# Volume per atom, formation energy, band gap and effective hole mass for a set of crystals that contain lead

The volume per atom, formation energy, band gap and effective hole mass in this table were calculated for 6 crystals that contain lead with PBEsol. The calculations were run in VASP.

| crystal | structure | volume per atom (Å³) | formation energy (eV/atom) | band gap (eV) | hole mass (mₑ) |
|---|---|---|---|---|---|
| NbAlPb2O6 | P4/mmm | 12.12 | -2.248 | 0.810 | 0.4 |
| ZrHf3Pb4O12 | I4mm | 14.11 | -2.630 | 2.168 | 0.6 |
| ZrHfPb3O7 | I4mm | 14.97 | -2.307 | 1.839 | 0.6 |
| Pb3TeSe2 | P-6m2 | 37.16 | -0.349 | 0.717 | 0.2 |
| CsKPb2Br6 | Amm2 | 38.35 | -1.381 | 1.875 | 0.3 |
| HgPb3Te4 | R3m | 41.91 | -0.120 | 0.359 | 0.4 |

Crystals with a larger band gap mostly have a lower formation energy. CsKPb2Br6 goes against this trend. Its band gap is larger than that of NbAlPb2O6, 1.875 eV against 0.810 eV. Yet its formation energy is higher, -1.381 eV/atom against -2.248 eV/atom.